Calculated with revTPSS in VASP, the minimum direct gaps of 20 crystals of three elements are collected in the table below. All geometries come from an earlier relaxation with LDA. Mean atomic mass in the table comes from the chemical formula, not from the calculations.

<table>
<tr><th>crystal</th><th>structure</th><th>mean atomic mass (u)</th><th>minimum direct gap (eV)</th></tr>
<tr><td>SrAu2Se4</td><td>I4_1/a</td><td>113.92</td><td>0.5</td></tr>
<tr><td>Cd3HgTe4</td><td>P-43m</td><td>131.03</td><td>0.6</td></tr>
<tr><td>Al2SbAs</td><td>R3m</td><td>62.66</td><td>0.8</td></tr>
<tr><td>TaVO5</td><td>Pm</td><td>44.56</td><td>1.4</td></tr>
<tr><td>Ga4AsP3</td><td>Pmm2</td><td>55.84</td><td>1.4</td></tr>
<tr><td>Rb2PdTe2</td><td>Immm</td><td>106.51</td><td>1.5</td></tr>
<tr><td>ZrSiO4</td><td>Cmmm</td><td>30.55</td><td>1.5</td></tr>
<tr><td>ScGaN2</td><td>Cm</td><td>35.67</td><td>2.0</td></tr>
<tr><td>Zr2SiN4</td><td>Pm</td><td>38.08</td><td>2.2</td></tr>
<tr><td>ScAlN2</td><td>Cm</td><td>24.99</td><td>2.4</td></tr>
<tr><td>SiC2N4</td><td>Pm</td><td>15.45</td><td>2.6</td></tr>
<tr><td>Hf3Si3N8</td><td>R3</td><td>52.27</td><td>2.8</td></tr>
<tr><td>Al3B5N8</td><td>Cm</td><td>15.44</td><td>2.9</td></tr>
<tr><td>Hf3TiO8</td><td>Pmm2</td><td>59.28</td><td>3.0</td></tr>
<tr><td>Hf3SnO8</td><td>Pmm2</td><td>65.18</td><td>3.1</td></tr>
<tr><td>SnSiO4</td><td>C2</td><td>35.13</td><td>3.4</td></tr>
<tr><td>PbClF</td><td>half-Heusler</td><td>87.22</td><td>4.3</td></tr>
<tr><td>Lu2Si3O9</td><td>P6_3/mcm</td><td>41.30</td><td>4.7</td></tr>
<tr><td>BaClF</td><td>half-Heusler</td><td>63.93</td><td>6.6</td></tr>
<tr><td>SrClF</td><td>half-Heusler</td><td>47.36</td><td>6.7</td></tr>
</table>

The largest minimum direct gap in the table belongs to SrClF (6.7 eV), the smallest to SrAu2Se4 (0.5 eV). There is no evident trend linking minimum direct gap to mean atomic mass in the data below. Hf3SnO8 and BaClF have nearly the same mean atomic mass (65.18 u and 63.93 u) but clearly different minimum direct gaps (3.1 eV and 6.6 eV).